For 13 crystals of space group Fmm2, the mean nearest-neighbour distance and density were calculated with PBE using VASP 6.6.1, and the results are given below.

```json
[
  {"crystal": "Ta5V3N8", "mean nearest-neighbour distance (Å)": 2.16, "density (g/cm³)": 11.9},
  {"crystal": "CdRh2Pb3", "mean nearest-neighbour distance (Å)": 2.88, "density (g/cm³)": 11.8},
  {"crystal": "TaTl3Se2S2", "mean nearest-neighbour distance (Å)": 2.65, "density (g/cm³)": 6.7},
  {"crystal": "ZnGa", "mean nearest-neighbour distance (Å)": 2.48, "density (g/cm³)": 6.2},
  {"crystal": "HfTiTaAl9", "mean nearest-neighbour distance (Å)": 2.72, "density (g/cm³)": 5.5},
  {"crystal": "Si2GeSn2C3", "mean nearest-neighbour distance (Å)": 2.07, "density (g/cm³)": 5.3},
  {"crystal": "Ga4In4SbAs5P2", "mean nearest-neighbour distance (Å)": 2.53, "density (g/cm³)": 5.1},
  {"crystal": "Cs2Au2Br5Cl", "mean nearest-neighbour distance (Å)": 2.75, "density (g/cm³)": 5.0},
  {"crystal": "Ga2Au2Te3Se", "mean nearest-neighbour distance (Å)": 2.54, "density (g/cm³)": 4.8},
  {"crystal": "Al2Ga2PN3", "mean nearest-neighbour distance (Å)": 1.99, "density (g/cm³)": 4.2},
  {"crystal": "Rb2HfI3Cl3", "mean nearest-neighbour distance (Å)": 2.92, "density (g/cm³)": 3.9},
  {"crystal": "SiSnSe4", "mean nearest-neighbour distance (Å)": 2.39, "density (g/cm³)": 3.7},
  {"crystal": "Cd3BrCl3F2", "mean nearest-neighbour distance (Å)": 2.39, "density (g/cm³)": 3.5}
]
```

Among the listed crystals, the density of Ta5V3N8 is highest and that of Cd3BrCl3F2 is lowest, with 11.9 g/cm³ and 3.5 g/cm³ respectively. No clear relation between the mean nearest-neighbour distance and the density is seen in this table. Averaged over the 3 crystals that contain tantalum, the density is 8.0 g/cm³. For the other crystals the average is 5.3 g/cm³. These calculations give no indication of whether every crystal listed can be made. Some of the crystals exist only on paper.